Overview of electron affinity and minimum direct gap for films with (010) faces

Here we collect 12 films with (010) faces and their electron affinity and minimum direct gap. Every value was calculated with PBE, using GPAW. All geometries were relaxed with PBEsol beforehand.

```
crystal         crystal structure              film  electron affinity (eV)  minimum direct gap (eV)
Si5Ge(010)                   Imm2  11.6 Å, H-capped                    3.64                     0.94
GaInAsP(010)                   Pm            18.3 Å                    3.90                     1.03
ZrS2(010)                  P2_1/c            12.7 Å                    3.35                     1.04
AlGaIn2P4(010)                 Cm            10.0 Å                    3.83                     1.73
SiGeN2O(010)                   Cc             5.6 Å                    4.24                     2.17
Al2GaInP4(010)                 Cm             3.9 Å                    3.74                     2.22
Na2Zn2S3(010)              P2_1/c             7.1 Å                    2.38                     2.44
BaH2(010)                    Pnma             8.2 Å                    1.02                     2.68
GaHO2(010)                   Pnma             6.0 Å                    4.37                     3.02
PbCl2(010)                   Pnma             9.0 Å                    3.46                     3.53
ZrTiO4(010)                    Pc             9.9 Å                    4.08                     3.55
SrCl2(010)                   Pnnm            10.0 Å                    2.40                     5.13
```

Of all crystals in the table, SrCl2(010) has the largest minimum direct gap (5.13 eV) and Si5Ge(010) the smallest minimum direct gap (0.94 eV). We see no clear connection between the electron affinity and the minimum direct gap here. Na2Zn2S3(010) and SrCl2(010) are a good example that a similar electron affinity does not mean a similar minimum direct gap: 2.38 eV and 2.40 eV, but 2.44 eV and 5.13 eV.